For 6 point defects in crystals that contain silicon, the following table gives the density of states near the Fermi level and change in volume per atom as calculated with PBEsol in the unnamed code.

| crystal | crystal structure | defect | DOS within 0.4 eV of the Fermi level (states/eV per atom) | change in volume (%) |
|---|---|---|---|---|
| Si2Ge3Sn5 | R3m | 6.67% Al | 0.1 | −1.618 |
| NbSiAs | P4/nmm | Al-doped, cell of 24 atoms | 0.3 | 0.062 |
| YRu2Si2 | I4/mmm | Ce-doped, cell of 25 atoms | 0.7 | 0.350 |
| TaSiAs | P4/nmm | 12.5% Zr | 0.2 | 1.220 |
| HfNi2Si2 | I4/mmm | Ag-doped, cell of 25 atoms | 0.5 | 2.321 |
| W3MoSi4Ge4 | I4mm | 12.5% In | 0.2 | 2.551 |

Comparing the change in volume per atom with the density of states near the Fermi level, we see no consistent pattern in this table.